### Work function and surface energy of films that contain germanium

For 11 films that contain germanium, the work function and surface energy were computed at the PBE level with GPAW. The results are collected in the table.

\begin{tabular}{lrrrr}
\hline
crystal & crystal structure & film & work function (eV) & surface energy (J/m²) \\
\hline
MoGeO4(010) & Cmmm & 10.1 Å & 5.134 & 0.80 \\
Pd2SiGe(100) & Pmn2\_1 & 3.4 Å & 4.851 & 1.01 \\
Si2GeC(100) & Pmn2\_1 & 5.2 Å & 4.780 & 1.19 \\
GeAs(100) & I4mm & 5.6 Å & 4.770 & 0.57 \\
PdGe(100) & Pnma & 11.7 Å & 4.617 & 1.27 \\
NiPdSiGe(100) & Pmn2\_1 & 10.1 Å & 4.586 & 1.27 \\
TiNbGe4(010) & Amm2 & 7.4 Å & 4.477 & 1.28 \\
Ti2Ni2SiGe(100) & Pmn2\_1 & 3.7 Å & 4.384 & 1.97 \\
LaMnFeGe2(100) & I-4m2 & 8.2 Å & 3.895 & 1.38 \\
YTlGe(010) & Cmcm & 15.5 Å & 3.484 & 0.85 \\
Ba2Ge(010) & Pnma & 5.5 Å & 2.037 & 0.28 \\
\hline
\end{tabular}

The surface energy ranges from 0.28 J/m² for Ba2Ge(010) to 1.97 J/m² for Ti2Ni2SiGe(100). For these crystals, the surface energy cannot be judged from the work function, as no clear trend is seen.